# Table of Debye temperature, density and shear modulus for crystals that contain aluminium

Below are 9 crystals that contain aluminium with their Debye temperature, density and shear modulus. Every value comes from a rigid-ion Morse calculation in LAMMPS.

| crystal | structure | elastic Debye temperature (K) | density (g/cm³) | shear modulus (GPa) |
|---|---|---|---|---|
| Al2O3 | C2/m | 799 | 3.8 | 94.02 |
| MgSc3ZnAlO8 | R3m | 646 | 4.0 | 75.52 |
| ScAl3O6 | R-3 | 838 | 4.0 | 111.20 |
| ScAlO3 | Imma | 748 | 4.1 | 93.86 |
| Al2SnO5 | Pnma | 568 | 4.6 | 68.04 |
| Ti2AlCuO6 | R3 | 636 | 4.9 | 80.57 |
| LiAlCo2O4 | C2/m | 702 | 5.2 | 97.83 |
| AlFe3O6 | R3 | 758 | 5.3 | 120.12 |
| LiAlSn2O6 | R3 | 539 | 5.8 | 72.71 |

There is a tendency for the Debye temperature to be higher in crystals whose shear modulus is higher. Ti2AlCuO6 and MgSc3ZnAlO8 go against the tendency. With 80.57 GPa against 75.52 GPa, the shear modulus of Ti2AlCuO6 is higher, while its Debye temperature, 636 K, is lower than that of MgSc3ZnAlO8, 646 K. The shear modulus ranges from 68.04 GPa for Al2SnO5 to 120.12 GPa for AlFe3O6.